# Computed band gaps of crystals that contain selenium

We run PBE+D3(BJ) calculations in GPAW on 18 crystals that contain selenium and collect their band gaps in the table below. Before these calculations, we relax the crystal structures with a different method, PBE. The mean atomic mass in the table doesn't come from the calculations. We get it straight from the formula.

```
crystal      structure  band gap (eV)  mean atomic mass (u)
Hg3TeSe2          Imm2           0.00                147.89
Cd2TeSe            R3m           0.17                107.85
Ag2GePbSe4         I-4           0.50                101.43
In2CdSe4          Ama2           0.53                 93.99
SnSe2            I-42d           1.30                 92.22
MgCdSn2Se4        Cmmm           0.00                 86.25
In2SeS          Pmn2_1           1.22                 85.17
CdCu2SnSe4       I-42m           0.00                 84.26
AlGaIn2Se6          R3           0.00                 80.02
Cd4SeS3             Cm           0.87                 78.10
NaBiP2Se6         P2_1           1.69                 76.77
Sn4TeSeS6           Cm           0.29                 72.81
ZnCdSeS     I2_12_12_1           1.04                 72.21
Al2GaInSe6          R3           0.00                 71.23
AlGa3Se6            Cm           0.72                 71.00
Ga2SeS          Pmn2_1           1.29                 62.62
KNa2Se3           Amm2           0.21                 53.67
Te2SeO9          P-3m1           0.00                 39.85
```

In this table, band gap and mean atomic mass don't track each other in any clear way. We get a mean band gap of 0.11 eV for the 4 crystals that contain tellurium and 0.67 eV for all the others.

Band gaps from PBE+D3(BJ) usually come out smaller than measured ones.